### Point defects in crystals that contain indium: outward shift of the neighbours, maximum shift of a host atom and maximum atomic spin moment

The table below lists outward shift of the neighbours, maximum shift of a host atom and maximum atomic spin moment for 9 point defects in crystals that contain indium. All values were calculated with r2SCAN in the unnamed code.

| crystal | crystal structure | defect | mean outward shift of neighbours (Å) | max. shift of a host atom (Å) | max. spin moment of an atom (μB) |
|---|---|---|---|---|---|
| Sc2GaInO6 | R3 | Sc vacancy (site 2 of 2), cell of 39 atoms | 0.19 | 0.4 | 0.613 |
| GaInN2 | P-4m2 | In vacancy, −0.5% biaxial strain in the (001) plane, cell of 31 atoms | 0.12 | 0.1 | 0.521 |
| MgIn2O4 | spinel | Mg vacancy, cell of 27 atoms | 0.18 | 0.2 | 0.458 |
| ZnAlInSe4 | I-4 | Al vacancy, cell of 34 atoms | −0.09 | 0.1 | 0.342 |
| ScInO3 | P6_3/mmc | In vacancy, cell of 29 atoms | 1.25 | 1.3 | 0.269 |
| InBO3 | R-3c | In vacancy, cell of 39 atoms | 0.11 | 0.1 | 0.218 |
| GaInCu2O4 | Pmma | Cu vacancy (site 2 of 2), cell of 31 atoms | 0.07 | 0.1 | 0.170 |
| InGaZnO4 | Imma | Zn-on-In antisite, cell of 28 atoms | −0.07 | 0.1 | 0.131 |
| Ga2In2AsP3 | Cmm2 | P vacancy (site 2 of 2), cell of 31 atoms | −0.12 | 0.5 | 0.068 |

The largest maximum atomic spin moment belongs to the Sc vacancy in Sc2GaInO6, with 0.613 μB. The smallest belongs to the P vacancy in Ga2In2AsP3, with 0.068 μB. Crystals with a larger maximum atomic spin moment mostly have a larger outward shift of the neighbours as well. It is a tendency, not a strict rule. The In vacancy in GaInN2 is one case that doesn't fit. Its maximum atomic spin moment of 0.521 μB is larger than the 0.269 μB of the In vacancy in ScInO3. Its outward shift of the neighbours of 0.12 Å is smaller than the 1.25 Å of the In vacancy in ScInO3.